This brief covers 10 point defects in crystals that contain carbon. The change in volume per atom and distance to the site's neighbours in the table come from my PET-MAD-S 1.6 calculations in UPET 0.3.1.

```json
[
  {"crystal": "MoSi4C5", "crystal structure": "R3m", "defect": "6.67% N", "change in volume (%)": -0.739, "mean distance to neighbours (Å)": 1.918},
  {"crystal": "SiC", "crystal structure": "rock salt", "defect": "6.25% Al", "change in volume (%)": 0.199, "mean distance to neighbours (Å)": 2.078},
  {"crystal": "Si5GeSnC5", "crystal structure": "Cm", "defect": "Sb-doped, cell of 36 atoms", "change in volume (%)": 2.543, "mean distance to neighbours (Å)": 2.116},
  {"crystal": "Ti4TaC5", "crystal structure": "R-3m", "defect": "20% N", "change in volume (%)": -0.850, "mean distance to neighbours (Å)": 2.217},
  {"crystal": "TaNbC2", "crystal structure": "P-3m1", "defect": "6.25% O", "change in volume (%)": -0.134, "mean distance to neighbours (Å)": 2.220},
  {"crystal": "SiPbC2", "crystal structure": "R3m", "defect": "14.3% Bi, −1% biaxial strain in the (0001) plane", "change in volume (%)": 0.672, "mean distance to neighbours (Å)": 2.232},
  {"crystal": "NbMoC2", "crystal structure": "P-3m1", "defect": "11.1% Ta", "change in volume (%)": -0.018, "mean distance to neighbours (Å)": 2.253},
  {"crystal": "HfTaC2", "crystal structure": "P4/mmm", "defect": "25% N", "change in volume (%)": -1.043, "mean distance to neighbours (Å)": 2.265},
  {"crystal": "HfNb3Al2C2", "crystal structure": "P3m1", "defect": "Sc-doped, cell of 32 atoms", "change in volume (%)": 0.718, "mean distance to neighbours (Å)": 2.267},
  {"crystal": "Si3GeC2", "crystal structure": "C222", "defect": "Sn-doped, cell of 24 atoms", "change in volume (%)": 2.223, "mean distance to neighbours (Å)": 2.401}
]
```

The change in volume per atom does not follow the distance to the site's neighbours in any clear way here. I find the largest change in volume per atom for Sb-doped Si5GeSnC5 (2.543 %) and the smallest for HfTaC2 with 25% N (−1.043 %).